So what we're looking at is electron affinity, minimum direct gap, mean nearest-neighbour distance and surface energy for 12 films that contain aluminium, all calculated with r2SCAN in VASP.

```
crystal,crystal structure,film,electron affinity (eV),minimum direct gap (eV),mean nearest-neighbour distance (Å),surface energy (J/m²)
AlInO3(11-20),R3m,6.5 Å,4.53,2.194,1.87,1.438
AlBN2(11-20),P3m1,8.6 Å,2.12,3.198,1.59,1.096
Al3AsPN(010),Imm2,5.5 Å,4.57,0.686,2.11,1.024
Al2InP3(100),Imm2,5.9 Å,4.83,1.037,2.37,0.980
Al2GaAs3(100),Imm2,12.1 Å,4.12,1.627,2.44,0.820
AlGa2As2P(010),Imm2,17.8 Å,4.20,1.816,2.39,0.706
Al2In3As3P2(11-20),R3m,8.3 Å,3.89,1.768,2.45,0.697
Al4GaSb5(010),Imm2,10.9 Å,4.18,1.461,2.66,0.655
AlGa4Sb2As3(11-20),R3m,6.2 Å,4.71,0.562,2.51,0.638
Al2SbP(11-20),R3m,4.1 Å,3.61,2.221,2.38,0.551
Al2Ga3Sb5(100),Imm2,4.3 Å,3.77,1.569,2.61,0.498
Al2InBP4(11-20),P3m1,3.8 Å,3.76,1.581,2.17,0.420
```

A crystal with a larger electron affinity here usually has a smaller minimum direct gap, though it isn't a strict rule. Not every crystal fits, though. AlInO3(11-20) has an electron affinity of 4.53 eV against 3.77 eV for Al2Ga3Sb5(100), but its minimum direct gap, at 2.194 eV, is larger than the 1.569 eV of Al2Ga3Sb5(100). Among these crystals, AlBN2(11-20) has the largest minimum direct gap, 3.198 eV, while AlGa4Sb2As3(11-20) has the smallest, 0.562 eV.